Set out below are the change in volume per atom and distance to the site's neighbours of 8 point defects in crystals that contain titanium. Every value was calculated with CP2K, using LDA.

| crystal | crystal structure | defect | change in volume (%) | mean distance to neighbours (Å) |
|---|---|---|---|---|
| Ti5CN4 | R-3m | 20% Zr | 5.444 | 2.2177 |
| Ti3GeC2 | P6_3/mmc | 25% B | 2.131 | 2.1689 |
| TiO2 | P4_2/mnm | In-doped, +1.2% biaxial strain in the (001) plane, cell of 24 atoms | 2.096 | 2.1243 |
| ZrTiCN | R3m | 14.3% Sn | 2.030 | 2.2291 |
| Ti2HgSn | Pmmm | 25% Bi | 1.808 | 2.9788 |
| ZrTiSi2 | Pmn2_1 | 12.5% Ge | 0.756 | 2.6443 |
| Ti4Bi2O11 | C2/m | Cd-doped, cell of 51 atoms | 0.094 | 2.3194 |
| TiSnS4 | P-3m1 | 6.25% Cl | −0.431 | 2.6796 |

The change in volume per atom and the distance to the site's neighbours broadly move in opposite directions: where the one is larger, the other is usually smaller. Compare Ti5CN4 with 20% Zr with In-doped TiO2: the change in volume per atom is larger for Ti5CN4 with 20% Zr (5.444 %, against 2.096 %), whereas the distance to the site's neighbours is larger (2.2177 Å, against 2.1243 Å).

A similar departure is seen for Ti2HgSn with 25% Bi relative to Cd-doped Ti4Bi2O11: with a change in volume per atom of 1.808 % against 0.094 %, Ti2HgSn with 25% Bi has the larger value, and yet its distance to the site's neighbours is larger, 2.9788 Å compared with 2.3194 Å for Cd-doped Ti4Bi2O11. A mean distance to the site's neighbours of 2.2052 Å is found for the 3 crystals that contain carbon, and one of 2.5493 Å for the remaining crystals.